This table lists the formation energy and lattice parameter a of 6 crystals of the NiAs type, which I calculated with PET-MAD-S 1.6 in UPET.

| crystal | formation energy (eV/atom) | a (Å) |
|---|---|---|
| PbTe | −0.496 | 4.5651 |
| CdTe | −0.393 | 4.2975 |
| InGe | 0.264 | 4.1681 |
| CdSe | −0.640 | 3.9880 |
| CdS | −0.716 | 3.8216 |
| AlN | −1.339 | 2.8228 |

The formation energy is highest for InGe, at 0.264 eV/atom, and lowest for AlN, at −1.339 eV/atom. I see a tendency for crystals with a higher formation energy to have a larger lattice parameter a too, with some exceptions. Compare InGe with PbTe. With 0.264 eV/atom against −0.496 eV/atom, InGe has a higher formation energy, yet its lattice parameter a of 4.1681 Å is smaller than the 4.5651 Å of PbTe. Replacing one element by the next one down its group raises the formation energy each time: CdS −0.716 eV/atom, CdSe −0.640 eV/atom, CdTe −0.393 eV/atom.